### Point defects in crystals that contain chromium: maximum atomic spin moment and maximum shift of a host atom

Below you'll find 13 point defects in crystals that contain chromium with their maximum atomic spin moment and maximum shift of a host atom. These are calculated values. The method was r2SCAN, run in the unnamed plane-wave code.

```json
[
  {"crystal": "CrPb2O5", "crystal structure": "C2/m", "defect": "Pb interstitial, cell of 33 atoms", "max. spin moment of an atom (μB)": 0.69, "max. shift of a host atom (Å)": 0.641},
  {"crystal": "CrAg2O2", "crystal structure": "P-3m1", "defect": "O vacancy, cell of 34 atoms", "max. spin moment of an atom (μB)": 2.55, "max. shift of a host atom (Å)": 0.055},
  {"crystal": "CrCuS2", "crystal structure": "R3m", "defect": "Cu-on-Cr antisite, cell of 28 atoms", "max. spin moment of an atom (μB)": 2.72, "max. shift of a host atom (Å)": 0.163},
  {"crystal": "CrAl3Cd2S8", "crystal structure": "R-3m", "defect": "S vacancy (next to 3 Al and 1 Cd), cell of 27 atoms", "max. spin moment of an atom (μB)": 2.79, "max. shift of a host atom (Å)": 1.058},
  {"crystal": "NaCrS2", "crystal structure": "R-3m", "defect": "Na vacancy, cell of 27 atoms", "max. spin moment of an atom (μB)": 2.79, "max. shift of a host atom (Å)": 0.080},
  {"crystal": "Cr2CdS4", "crystal structure": "spinel", "defect": "S vacancy, cell of 27 atoms", "max. spin moment of an atom (μB)": 2.86, "max. shift of a host atom (Å)": 0.950},
  {"crystal": "NbCr2", "crystal structure": "cubic Laves", "defect": "Cr-on-Nb antisite, cell of 24 atoms", "max. spin moment of an atom (μB)": 2.87, "max. shift of a host atom (Å)": 0.054},
  {"crystal": "TaCr3Ag2S8", "crystal structure": "R-3m", "defect": "S vacancy (next to 1 Ag and 3 Cr), cell of 27 atoms", "max. spin moment of an atom (μB)": 2.94, "max. shift of a host atom (Å)": 1.705},
  {"crystal": "Cr2F5", "crystal structure": "C2/c", "defect": "Cr vacancy (4-fold site), cell of 27 atoms", "max. spin moment of an atom (μB)": 3.05, "max. shift of a host atom (Å)": 0.910},
  {"crystal": "LiCrSi2O6", "crystal structure": "C2/c", "defect": "Si-on-Cr antisite, cell of 40 atoms", "max. spin moment of an atom (μB)": 3.06, "max. shift of a host atom (Å)": 0.261},
  {"crystal": "Cr2FeS4", "crystal structure": "spinel", "defect": "Cr vacancy, cell of 27 atoms", "max. spin moment of an atom (μB)": 3.47, "max. shift of a host atom (Å)": 0.142},
  {"crystal": "CrFeO3", "crystal structure": "R-3", "defect": "Fe-on-Cr antisite, cell of 40 atoms", "max. spin moment of an atom (μB)": 3.78, "max. shift of a host atom (Å)": 0.028},
  {"crystal": "MnCr2O4", "crystal structure": "spinel", "defect": "O vacancy (site 2 of 2), cell of 27 atoms", "max. spin moment of an atom (μB)": 4.02, "max. shift of a host atom (Å)": 0.252}
]
```

Sorting by maximum atomic spin moment doesn't bring the maximum shift of a host atom into any clear order. The S vacancy in Cr2CdS4 has a maximum atomic spin moment of 2.86 μB and the Cr-on-Nb antisite in NbCr2 one of 2.87 μB, nearly the same. The maximum shift of a host atom is 0.950 Å for the S vacancy in Cr2CdS4 but 0.054 Å for the Cr-on-Nb antisite in NbCr2. The maximum shift of a host atom of the S vacancy in TaCr3Ag2S8 is the largest here, 1.705 Å. The maximum shift of a host atom of the Fe-on-Cr antisite in CrFeO3 is the smallest, 0.028 Å.